The table below gathers 13 point defects in crystals that contain titanium and gives their defect formation energy and outward shift of the neighbours, all calculated with PBEsol in VASP.

| crystal | crystal structure | defect | defect formation energy (eV) | mean outward shift of neighbours (Å) |
|---|---|---|---|---|
| TiTaO4 | Cmmm | Ti vacancy, cell of 23 atoms | 3.69 | 0.16 |
| SrTiCuH6 | F-43m | Ti-on-Sr antisite, cell of 36 atoms | 1.33 | 0.11 |
| Ti2TaWN2 | P4mm | W-on-Ti antisite (site 1 of 2), cell of 24 atoms | 0.01 | 0.06 |
| Zr2TiPtSi4 | Pm | Zr-on-Ti antisite, cell of 32 atoms | 0.08 | 0.05 |
| TiMoCN | P3m1 | N vacancy (next to 6 Mo), cell of 31 atoms | 2.95 | 0.04 |
| Ti2TaAl5 | P4/mmm | Ta-on-Ti antisite (next to 12 Al), cell of 32 atoms | 0.62 | 0.00 |
| HfTiCN | R3m | C-on-N antisite, cell of 28 atoms | 2.04 | −0.01 |
| Ti2AlNi2Sb | R3m | Ni-on-Ti antisite (site 2 of 2), cell of 24 atoms | 2.56 | −0.01 |
| Ti4Nb3Al9 | P4/mmm | Nb vacancy (site 1 of 2), cell of 31 atoms | 1.65 | −0.02 |
| ZrHf2TiN4 | R3m | Ti-on-Hf antisite (site 2 of 2), cell of 32 atoms | 0.21 | −0.02 |
| TiNbMoSi6 | P2 | Ti-on-Nb antisite, cell of 36 atoms | −0.14 | −0.02 |
| BaTiO3 | R3m | Ti-on-Ba antisite, cell of 35 atoms | 3.13 | −0.04 |
| ZrTi3Si8 | Amm2 | Ti vacancy (site 1 of 2), cell of 35 atoms | 3.11 | −0.10 |

At one end of the range stands the Ti vacancy in TiTaO4, whose outward shift of the neighbours of 0.16 Å is the largest here. At the other end is the Ti vacancy in ZrTi3Si8, with −0.10 Å. Comparing the defect formation energy with the outward shift of the neighbours reveals no obvious pattern among these crystals.